Table of band gap, elastic constant C12 and elastic constant C44 for crystals with the cubic perovskite structure that contain oxygen

The calculations covered 12 crystals with the cubic perovskite structure that contain oxygen. They were done in the unnamed code with PBEsol. The table records the band gap, elastic constant C12 and elastic constant C44 for each.

<table>
<tr><th>crystal</th><th>band gap (eV)</th><th>C12 (GPa)</th><th>C44 (GPa)</th></tr>
<tr><td>SrNbO3</td><td>0.000</td><td>94</td><td>61</td></tr>
<tr><td>SrTiO3</td><td>1.852</td><td>104</td><td>114</td></tr>
<tr><td>ScAlO3</td><td>1.452</td><td>113</td><td>130</td></tr>
<tr><td>CaTiO3</td><td>1.889</td><td>102</td><td>99</td></tr>
<tr><td>PaBaO3</td><td>0.000</td><td>72</td><td>6</td></tr>
<tr><td>VAlO3</td><td>0.000</td><td>109</td><td>93</td></tr>
<tr><td>CaGeO3</td><td>0.869</td><td>116</td><td>136</td></tr>
<tr><td>CaSiO3</td><td>3.931</td><td>158</td><td>212</td></tr>
<tr><td>SrGeO3</td><td>0.232</td><td>112</td><td>149</td></tr>
<tr><td>NbPbO3</td><td>0.000</td><td>120</td><td>10</td></tr>
<tr><td>ZrCdO3</td><td>0.000</td><td>90</td><td>39</td></tr>
<tr><td>SrHfO3</td><td>3.721</td><td>74</td><td>81</td></tr>
</table>

A larger band gap generally went with a higher elastic constant C44. This was a tendency, not a strict rule. SrHfO3 went against this. Its band gap was larger than that of SrGeO3 (3.721 eV against 0.232 eV). Yet its elastic constant C44 was lower: 81 GPa against 149 GPa. CaTiO3 and CaGeO3 also broke the trend. The band gap of CaTiO3 was 1.889 eV, and that of CaGeO3 was 0.869 eV. So CaTiO3 had the larger band gap. Even so, its elastic constant C44 of 99 GPa was lower than the 136 GPa of CaGeO3. The 3 crystals that contain calcium had a mean band gap of 2.230 eV. The others averaged 0.806 eV.

The band gaps here came from PBEsol. Such gaps are usually smaller than measured ones.